# Table of work function and net spin moment per atom for films with (110) faces that contain platinum

The following table holds calculated values of the work function and net spin moment per atom for 6 films with (110) faces that contain platinum. The calculations were done with r2SCAN in the unnamed code. Before these calculations, the structures were relaxed with PBE.

```
crystal        crystal structure                    film  work function (eV)  net moment per atom (μB)
Ni3Pt(110)                  C2/m                   8.8 Å               4.880                      0.75
CoPt(110)                 P4/mmm                   9.5 Å               5.016                      1.26
Ni2PdPt(110)                Pmmm                   6.5 Å               4.831                      0.72
Fe5Ni4Pt(110)               Pmmm                   8.4 Å               4.916                      1.82
FeCo2Pt(110)                   –  8 Å, Pt at the surface               5.283                      1.80
FeHgPt2(110)              P4/mmm                   8.1 Å               4.759                      0.96
```

A tendency can be seen for the work function to be larger where the net spin moment per atom is larger. Against this tendency, Fe5Ni4Pt(110) has a larger net spin moment per atom than CoPt(110) (1.82 μB against 1.26 μB) and still a smaller work function (4.916 eV against 5.016 eV).